The lattice parameter a, minimum direct gap and effective electron mass in this table belong to 6 crystals with the half-Heusler structure and result from calculations with SCAN in VASP 6.6.1.

| crystal | a (Å) | minimum direct gap (eV) | electron mass (mₑ) |
|---|---|---|---|
| ThPtSn | 6.75 | 0.8 | 0.08 |
| ThPdSn | 6.74 | 0.7 | 0.28 |
| ThNiSn | 6.53 | 0.5 | 0.31 |
| ScAuSn | 6.42 | 1.6 | 0.55 |
| TiNiGe | 5.59 | 1.6 | 0.85 |
| ZrPtGe | 6.12 | 2.0 | 1.16 |

As the effective electron mass rises, the lattice parameter a tends to fall. ZrPtGe does not fit this tendency: its effective electron mass is larger than that of TiNiGe (1.16 mₑ against 0.85 mₑ), yet its lattice parameter a is larger, 6.12 Å against 5.59 Å. Averaged over the 3 crystals that contain thorium, the lattice parameter a comes to 6.67 Å. The other crystals give a mean of 6.04 Å.